We calculate the elastic constant C33 and bulk modulus of 11 crystals of space group P-6m2 with PET-MAD-S 1.6, using UPET 0.3.1, and collect the values in the table below.

| crystal | C33 (GPa) | bulk modulus (GPa) |
|---|---|---|
| Cs3BrCl2 | 27 | 13.6 |
| LiIn2TlC2 | 51 | 33.3 |
| La2Be3Sb4 | 83 | 48.1 |
| SiGe | 175 | 76.7 |
| TiAl2Cu | 219 | 100.2 |
| Y2Nb2SeSN4 | 246 | 154.2 |
| ZrHfNb2N4 | 550 | 239.4 |
| HfNb5N6 | 581 | 248.3 |
| VWN2 | 678 | 305.8 |
| TaNb6C7 | 680 | 227.1 |
| NbW4MoC6 | 704 | 309.9 |

NbW4MoC6 has the highest bulk modulus in the table, 309.9 GPa, and Cs3BrCl2 has the lowest, 13.6 GPa. Where the bulk modulus is higher, the elastic constant C33 is mostly higher too. The tendency does not hold for HfNb5N6 and TaNb6C7. With 248.3 GPa against 227.1 GPa, HfNb5N6 has the higher bulk modulus, yet its elastic constant C33 is lower: 581 GPa against 680 GPa. For the crystals that contain niobium, 5 in number, the mean bulk modulus is 235.8 GPa, while the remaining crystals average 96.3 GPa.